Table of ionisation energy and band gap for films with (110) faces

The following table gives calculated ionisation energy and band gap for 9 films with (110) faces. The calculations used PBE as implemented in VASP 6.6.1.

```
crystal,crystal structure,film,ionisation energy (eV),band gap (eV)
AlAs(110),–,"12 Å, As at the surface",5.3,1.03
SiC(110),zinc blende,"12.4 Å, H-capped",5.1,1.82
SiGe(110),zinc blende,"7.9 Å, H-capped",4.6,1.28
AlSb(110),zinc blende,4.4 Å,5.1,1.43
NaCl(110),rock salt,4.0 Å,6.6,4.49
SiS2(110),I-42d,13.4 Å,6.8,2.47
Li3As(110),Fm-3m,10.8 Å,4.0,0.99
Ge(110),diamond,"10.2 Å, H-capped",4.4,0.59
BaCl2(110),fluorite,10.3 Å,6.3,4.80
```

Crystals with a higher ionisation energy generally have a larger band gap as well. One departure from the trend concerns SiS2(110) and BaCl2(110). The ionisation energy is 6.8 eV for SiS2(110) and 6.3 eV for BaCl2(110), while the band gap is 2.47 eV and 4.80 eV respectively, so the band gap of SiS2(110) is smaller. SiS2(110) shows the highest ionisation energy in the table (6.8 eV), while Li3As(110) shows the lowest ionisation energy (4.0 eV).